Calculated formation energy and mean nearest-neighbour distance for crystals of space group Imm2 that contain germanium

The values in the following table are formation energy and mean nearest-neighbour distance for 7 crystals of space group Imm2 that contain germanium, all computed with MACE-MPA-0 in MACE.

| crystal | formation energy (eV/atom) | mean nearest-neighbour distance (Å) |
|---|---|---|
| Si2Ge3Pb | 0.16 | 2.4762 |
| Si3Ge2Sn | 0.08 | 2.4412 |
| Si4Ge4PbC | 0.27 | 2.3149 |
| Nb4SiGe2Sn3 | 0.03 | 2.6044 |
| Sr6SiGeO2 | −1.43 | 2.6698 |
| SiGe | 0.02 | 2.3893 |
| GeSnPb4C4 | 1.09 | 2.3246 |

Crystals with a larger mean nearest-neighbour distance tend to have a lower formation energy, though not in every case. The tendency does not hold for Si2Ge3Pb and SiGe. Although Si2Ge3Pb has the larger mean nearest-neighbour distance, 2.4762 Å compared with 2.3893 Å, its formation energy of 0.16 eV/atom is higher than the 0.02 eV/atom of SiGe.